**Films that contain tungsten: calculated mean nearest-neighbour distance, density of states near the Fermi level and surface energy**

We report the mean nearest-neighbour distance, density of states near the Fermi level and surface energy of 9 films that contain tungsten. All values were obtained from PBEsol calculations performed with GPAW.

\begin{tabular}{lrrrrr}
\hline
crystal & crystal structure & film & mean nearest-neighbour distance (Å) & DOS within 0.2 eV of the Fermi level (states/eV per atom) & surface energy (J/m²) \\
\hline
W2MoSi6(100) & C2/m & 17.6 Å & 2.531 & 0.242 & 2.74 \\
WMo2C3(010) & Cm & 5.8 Å & 2.078 & 0.525 & 3.88 \\
WP(100) & Pnma & 5.7 Å & 2.428 & 0.537 & 2.50 \\
WAs2(100) & C2/m & 7.9 Å & 2.557 & 0.638 & 1.39 \\
W2MoSi4Ge2(010) & C2/m & 6.9 Å & 2.546 & 0.715 & 2.30 \\
W2B(101) & I4/mcm & 5.4 Å & 2.287 & 0.721 & 3.71 \\
NbW2(10-10) & P-3m1 & 7.8 Å & 2.589 & 0.886 & 3.67 \\
WMo(010) & Imma & 4.4 Å & 2.564 & 1.017 & 3.22 \\
NiW2(110) & I4/mmm & 9.0 Å & 2.577 & 1.706 & 3.04 \\
\hline
\end{tabular}

A comparison of the surface energy with the mean nearest-neighbour distance yields no discernible pattern across this set. Of all entries, WMo2C3(010) shows the highest surface energy, 3.88 J/m², whereas the surface energy of WAs2(100), 1.39 J/m², is the lowest.